### Crystals of two elements, basal-plane thermal expansion coefficient at 300 K, Drude plasma energy and product of resistivity and mean free path from calculation

The table lists the basal-plane thermal expansion coefficient at 300 K, Drude plasma energy and product of resistivity and mean free path of 12 crystals of two elements, calculated with PBEsol in Quantum ESPRESSO 7.5.

| crystal | basal-plane thermal expansion coefficient at 300 K (×10⁻⁶/K) | Drude plasma energy (eV) | resistivity × mean free path (×10⁻¹⁶ Ω m²) |
|---|---|---|---|
| NbAl3 (I4/mmm) | 8.20 | 1.7 | 71.7 |
| NbN (WC type) | 4.41 | 1.7 | 56.6 |
| MoSi2 (I4/mmm) | 6.16 | 2.4 | 51.8 |
| WSi2 (I4/mmm) | 5.87 | 2.8 | 47.1 |
| ZrB2 (P6/mmm) | 4.04 | 4.5 | 22.7 |
| MoC (WC type) | 3.87 | 4.3 | 16.1 |
| TaSi2 (I4/mmm) | 6.99 | 5.7 | 12.8 |
| RhTe (NiAs type) | 14.44 | 5.8 | 10.0 |
| PdTe (NiAs type) | 11.92 | 6.0 | 9.4 |
| NiTe (NiAs type) | 12.51 | 6.0 | 8.2 |
| AlCu (R-3m) | 20.30 | 8.3 | 7.6 |
| Al3Cu (I4/mmm) | 20.76 | 10.4 | 6.2 |

The basal-plane thermal expansion coefficient at 300 K ranges from 3.87 ×10⁻⁶/K for MoC to 20.76 ×10⁻⁶/K for Al3Cu. Crystals with a larger basal-plane thermal expansion coefficient at 300 K tend to have a higher Drude plasma energy. NbAl3 deviates from this trend: its basal-plane thermal expansion coefficient at 300 K (8.20 ×10⁻⁶/K) exceeds that of ZrB2 (4.04 ×10⁻⁶/K), yet its Drude plasma energy (1.7 eV) is lower than that of ZrB2 (4.5 eV).